Band gap, Fermi velocity and maximum zone-centre phonon frequency without LO shift for a set of crystals that contain zinc

This entry collects calculated values of the band gap, Fermi velocity and maximum zone-centre phonon frequency without LO shift for 8 crystals that contain zinc. All calculations were carried out in SIESTA at the PW91 level.

| crystal | structure | band gap (eV) | mean Fermi velocity (×10⁵ m/s) | max. phonon at Γ, no LO shift (cm⁻¹) |
|---|---|---|---|---|
| LuZnAlPd | F-43m | 0.000 | 6.35 | 217.4 |
| ZnCdPt2 | P4/mmm | 0.000 | 10.72 | 196.2 |
| ZnCdAsCl | P-6m2 | 0.000 | 3.95 | 226.1 |
| ZnPd | P4/mmm | 0.000 | 11.24 | 177.0 |
| Zn2CoAg | P4/mmm | 0.000 | 4.68 | 223.8 |
| ZnNiS2 | C2/m | 0.000 | 2.47 | 352.3 |
| LaZnPt2 | P4/mmm | 0.000 | 6.32 | 178.3 |
| ScZnAlPd | F-43m | 0.000 | 5.43 | 260.0 |

Of all entries, the maximum zone-centre phonon frequency without LO shift is highest for ZnNiS2 and lowest for ZnPd, the values being 352.3 cm⁻¹ and 177.0 cm⁻¹ respectively. In general, a higher maximum zone-centre phonon frequency without LO shift goes together with a lower Fermi velocity in this set, although the relation is not strict. LuZnAlPd and LaZnPt2 illustrate that the relation is not strict: LuZnAlPd has the higher maximum zone-centre phonon frequency without LO shift of the two (217.4 cm⁻¹ against 178.3 cm⁻¹), yet the higher Fermi velocity (6.35 ×10⁵ m/s against 6.32 ×10⁵ m/s).